Band gap and density of crystals with the rutile structure

For 8 crystals with the rutile structure, this entry gives band gap and density as obtained from TM calculations in VASP. Mean atomic masses in the table come directly from the formulas, not from the calculations.

| crystal | band gap (eV) | density (g/cm³) | mean atomic mass (u) |
|---|---|---|---|
| MgF2 | 7.05 | 3.21 | 20.77 |
| TiO2 | 1.94 | 4.19 | 26.62 |
| SnO2 | 1.11 | 6.78 | 50.24 |
| IrS2 | 0.00 | 8.14 | 85.45 |
| HfO2 | 3.98 | 9.35 | 70.16 |
| IrSe2 | 0.00 | 9.46 | 116.72 |
| WO2 | 0.00 | 10.68 | 71.95 |
| IrO2 | 0.00 | 11.50 | 74.74 |

Among the 3 crystals that contain iridium, the band gap averages 0.00 eV. The remaining crystals average 2.82 eV. In most cases, a crystal whose band gap is larger has a lower mean atomic mass. HfO2 runs against this tendency: its band gap of 3.98 eV is larger than that of TiO2 (1.94 eV), yet its mean atomic mass, 70.16 u, is higher than the 26.62 u of TiO2.